For 11 crystals of four elements, the table lists density, formation energy and volume per atom as calculated at the PBEsol level in VASP 6.6.1.

```
crystal,structure,density (g/cm³),formation energy (eV/atom),volume per atom (Å³)
KScZr2O6,I-42m,4.73,-3.15,12.7
ZrNb4VN6,P3m1,7.98,-1.32,10.4
LaAlAsP,Pmm2,4.04,-0.64,28.0
HfTiNiSi2,I-4m2,7.56,-0.58,15.0
YGeSbTe4,I-4m2,6.03,-0.46,31.2
ZrTi2VGe4,Pmmm,6.89,-0.45,15.9
InCuTeS,P1,5.65,-0.32,24.9
TiTaAlW,F-43m,11.42,-0.13,16.0
Hg4SnTeS4,R3m,8.78,-0.12,22.3
InNiPdSn,P3m1,8.44,-0.01,19.6
Pb8Sb4H2O,I4/mmm,9.32,0.00,25.7
```

On the whole, the density rises with the formation energy, though not for every pair. InCuTeS and ZrNb4VN6 go against this: InCuTeS has the higher formation energy of the two (-0.32 eV/atom against -1.32 eV/atom), yet its density is lower (5.65 g/cm³ against 7.98 g/cm³). InNiPdSn and TiTaAlW likewise go against the tendency. Although InNiPdSn has the higher formation energy of the two, at -0.01 eV/atom versus -0.13 eV/atom for TiTaAlW, its density of 8.44 g/cm³ is lower than that of TiTaAlW, which is 11.42 g/cm³.